Crystals of space group P2/m, calculated Fermi velocity and density of states near the Fermi level

This page collects calculated Fermi velocity and density of states near the Fermi level for 6 crystals of space group P2/m. The calculations were carried out in VASP at the r2SCAN level. The crystal structures had been relaxed with PBEsol before these calculations. Mean atomic masses are taken from the formulas and are not results of the calculations.

```
crystal   mean atomic mass (u)  mean Fermi velocity (×10⁵ m/s)  DOS within 0.2 eV of the Fermi level (states/eV per atom)
Al2CuAu                  78.62                            9.51                                                      0.288
TiNbMo2                  83.17                            4.18                                                      1.062
CoNiRu2                  79.94                            3.92                                                      1.128
Ta3Mo                   159.70                            4.82                                                      0.998
MnFeCoNi                 57.10                            2.96                                                      0.848
W3Mo                    161.87                            7.95                                                      0.429
```

The highest Fermi velocity in the table is found for Al2CuAu (9.51 ×10⁵ m/s), the lowest for MnFeCoNi (2.96 ×10⁵ m/s). In general, the Fermi velocity is lower where the density of states near the Fermi level is higher. TiNbMo2 and MnFeCoNi go against this. Although the density of states near the Fermi level of TiNbMo2 (1.062 states/eV per atom) is higher than that of MnFeCoNi (0.848 states/eV per atom), a higher Fermi velocity is obtained for TiNbMo2: 4.18 ×10⁵ m/s against 2.96 ×10⁵ m/s.